Point defects in crystals that contain lanthanum and their calculated outward shift of the neighbours, defect formation energy, density of states near the Fermi level and maximum shift of a host atom

For 7 point defects in crystals that contain lanthanum, the outward shift of the neighbours, defect formation energy, density of states near the Fermi level and maximum shift of a host atom were calculated with PBEsol, using the unnamed code. The results are given in the table below.

<table>
<tr><th>crystal</th><th>crystal structure</th><th>defect</th><th>mean outward shift of neighbours (Å)</th><th>defect formation energy (eV)</th><th>DOS within 0.4 eV of the Fermi level (states/eV per atom)</th><th>max. shift of a host atom (Å)</th></tr>
<tr><td>La6MgAl</td><td>P4/mmm</td><td>La vacancy (next to 2 Al, 8 La and 2 Mg), cell of 31 atoms</td><td>-0.10</td><td>1.39</td><td>1.321</td><td>0.31</td></tr>
<tr><td>La2InNi2</td><td>P4/mbm</td><td>In vacancy, cell of 29 atoms</td><td>0.06</td><td>1.75</td><td>0.722</td><td>0.31</td></tr>
<tr><td>LaRu2As2</td><td>I4/mmm</td><td>La-on-Ru antisite, cell of 25 atoms</td><td>0.33</td><td>2.09</td><td>0.520</td><td>0.34</td></tr>
<tr><td>La8Pt5Ir</td><td>I-4</td><td>La vacancy (next to 3 Pt), cell of 27 atoms</td><td>0.31</td><td>2.09</td><td>0.750</td><td>0.63</td></tr>
<tr><td>La2CdPd2</td><td>P4/mbm</td><td>Cd-on-Pd antisite, cell of 30 atoms</td><td>0.08</td><td>1.30</td><td>0.677</td><td>0.15</td></tr>
<tr><td>LaRhGe3</td><td>Fmm2</td><td>Ge-on-Rh antisite, +1.2% biaxial strain in the (110) plane, cell of 25 atoms</td><td>0.13</td><td>2.91</td><td>0.352</td><td>0.15</td></tr>
<tr><td>LaFeSi</td><td>P4/nmm</td><td>La vacancy, cell of 23 atoms</td><td>-0.02</td><td>3.26</td><td>0.911</td><td>0.06</td></tr>
</table>

In most cases, the crystals with a larger outward shift of the neighbours are those with a lower density of states near the Fermi level. One exception concerns the La vacancy in La8Pt5Ir and the Cd-on-Pd antisite in La2CdPd2. The outward shift of the neighbours is larger for the La vacancy in La8Pt5Ir (0.31 Å) than for the Cd-on-Pd antisite in La2CdPd2 (0.08 Å), while the density of states near the Fermi level of the La vacancy in La8Pt5Ir, at 0.750 states/eV per atom, is higher than that of the Cd-on-Pd antisite in La2CdPd2, at 0.677 states/eV per atom. The outward shift of the neighbours is largest for the La-on-Ru antisite in LaRu2As2, at 0.33 Å, and smallest for the La vacancy in La6MgAl, at -0.10 Å. The defects are neutral, and their energies refer to atoms exchanged with the pure elements.